For this numerical experiment the density, maximum zone-centre phonon frequency without LO shift and lattice parameter a of 19 crystals of space group P-3m1 that contain nitrogen were calculated with PBE, using VASP, and the results are collected in the following table. The mean atomic mass in the table is not a result of the calculations but follows directly from the chemical formula.

```
crystal  density (g/cm³)  max. phonon at Γ, no LO shift (cm⁻¹)  mean atomic mass (u)   a (Å)
SrZn2N2            5.897                                   439                  49.3  3.5722
Mg2PbN2            6.329                                   450                  56.8  3.6212
HfTaN2            14.004                                   475                  96.9  3.0111
SrMg2N2            3.717                                   476                  32.8  3.6395
RuMoN2             9.350                                   504                  56.3  2.8956
LaIn2N3            7.674                                   507                  68.4  3.5223
Mg2ZnN2            4.053                                   518                  28.4  3.4875
TaNbN2            11.669                                   530                  75.5  2.9752
ZrMoN2             7.989                                   540                  53.8  2.9720
HfTi2N3            8.464                                   550                  52.7  3.0923
LaSc2N3            5.478                                   564                  45.1  3.3655
Ti2MoN3            6.628                                   580                  39.0  2.9889
AlIn2N3            7.194                                   585                  49.8  3.1788
Hf3CN2            13.297                                   596                  95.9  3.2384
WMoN2             12.568                                   600                  77.0  2.8589
Hf2SN2             9.668                                   605                  83.4  3.5876
ScInN2             6.350                                   607                  46.9  3.2678
Zr2CN              6.857                                   666                  52.1  3.2942
Nb2CN              8.028                                   704                  53.0  3.0384
```

The maximum zone-centre phonon frequency without LO shift of Nb2CN, 704 cm⁻¹, is the highest in the set, whereas that of SrZn2N2, 439 cm⁻¹, is the lowest. Sorting the crystals by maximum zone-centre phonon frequency without LO shift does not bring their lattice parameter a into any recognizable order.